# Computed minimum direct gap and electron affinity for films with (11-20) faces that contain tin

Using GPAW with LDA, the minimum direct gap and electron affinity were computed for 6 films with (11-20) faces that contain tin. The table below summarises the results. Relaxation of the crystal structures had been carried out beforehand with r2SCAN.

```
crystal,crystal structure,film,minimum direct gap (eV),electron affinity (eV)
Si3Sn(11-20),P3m1,"10.0 Å, H-capped",1.519,3.633
Si4GeSn(11-20),P3m1,"8.1 Å, H-capped",1.107,3.664
Si5Sn(11-20),P3m1,"7.9 Å, H-capped",1.095,3.705
SrAlSnH(11-20),P3m1,8.9 Å,0.576,3.720
GeSn2Te2Se(11-20),P3m1,4.3 Å,1.150,3.894
GeSnSeS(11-20),R3m,8.0 Å,1.126,4.096
```

- The largest minimum direct gap in the table was that of Si3Sn(11-20) (1.519 eV), and the smallest was that of SrAlSnH(11-20) (0.576 eV).
- Within this table, the minimum direct gap showed no consistent dependence on the electron affinity.
- With almost the same electron affinity (3.705 eV against 3.720 eV), Si5Sn(11-20) and SrAlSnH(11-20) still differed markedly in minimum direct gap (1.095 eV against 0.576 eV).
- The 3 crystals that contain silicon had a mean minimum direct gap of 1.240 eV, compared with 0.951 eV for the others.